# Crystals that contain ruthenium: degree of spin polarisation near the Fermi level and net spin moment per atom

This table lists the degree of spin polarisation near the Fermi level and net spin moment per atom of 14 crystals that contain ruthenium, which I calculated with PBEsol in FLEUR MaX-R8.1. I took the crystal structures as relaxed with PBE and did not relax them again. Unlike the other columns, the mean atomic mass needs no calculation beyond the formula.

| crystal | degree of spin polarisation (%) | net moment per atom (μB) | mean atomic mass (u) |
|---|---|---|---|
| Mn2Ru3 (Immm) | 6 | 0.62 | 82.62 |
| Fe2Ni3Pd2Ru (Pmm2) | 6 | 1.15 | 75.21 |
| Ti3CoRuMo (P4mm) | 9 | 0.04 | 66.59 |
| Hf2RuSiN4 (Pmmm) | 9 | 0.05 | 67.77 |
| MnCoPtRu (P4mm) | 10 | 1.15 | 102.51 |
| CoAgRu2 (Pmmm) | 11 | 0.25 | 92.24 |
| AlNi6Ru (P4/mmm) | 14 | 0.40 | 60.03 |
| MnCo2RuPb2 (P-3m1) | 23 | 0.92 | 114.71 |
| Fe2NiRu (P4/mmm) | 24 | 1.66 | 67.86 |
| FeCo2Ni2Ru (Pm) | 25 | 1.12 | 65.36 |
| CoRu (Cmme) | 30 | 1.13 | 80.00 |
| AlCoAgRu (F-43m) | 62 | 0.48 | 73.71 |
| TaNbMn2Ru4 (R-3m) | 71 | 1.02 | 98.50 |
| La2AlRuO6 (R-3) | 86 | 0.10 | 50.19 |

Of the crystals in the table, 3 contain aluminium. Their mean degree of spin polarisation near the Fermi level is 54 %, while the others average 20 %. Across this table, the degree of spin polarisation near the Fermi level shows no clear dependence on the mean atomic mass.